Band gaps of crystals that contain carbon

For 6 crystals that contain carbon we have calculated the band gaps with G0W0@HSE06, using VASP 6.6.1, and the results are collected in the following table. All crystal structures were first relaxed with a different method, namely r2SCAN+rVV10, and then used in these calculations. Unlike the other columns, the mean atomic mass is not calculated but follows from the formula alone.

```
crystal  structure  band gap (eV)  mean atomic mass (u)
Se2C          Pa-3          4.605                 56.65
GeC       P6_3/mmc          1.074                 42.32
Se2C        Pna2_1          4.367                 56.65
Se2C        rutile          4.335                 56.65
SiGe4C3       Pmm2          0.727                 44.33
Se2C          Pnma          4.100                 56.65
```

Of all the crystals in the table, Se2C (Pa-3) has the largest band gap, 4.605 eV, and SiGe4C3 the smallest, 0.727 eV. A larger band gap mostly goes together with a higher mean atomic mass in this table, although some crystals depart from this. The tendency does not hold for GeC and SiGe4C3. Here the crystal with the larger band gap, GeC (1.074 eV against 0.727 eV), has the lower mean atomic mass: 42.32 u against 44.33 u.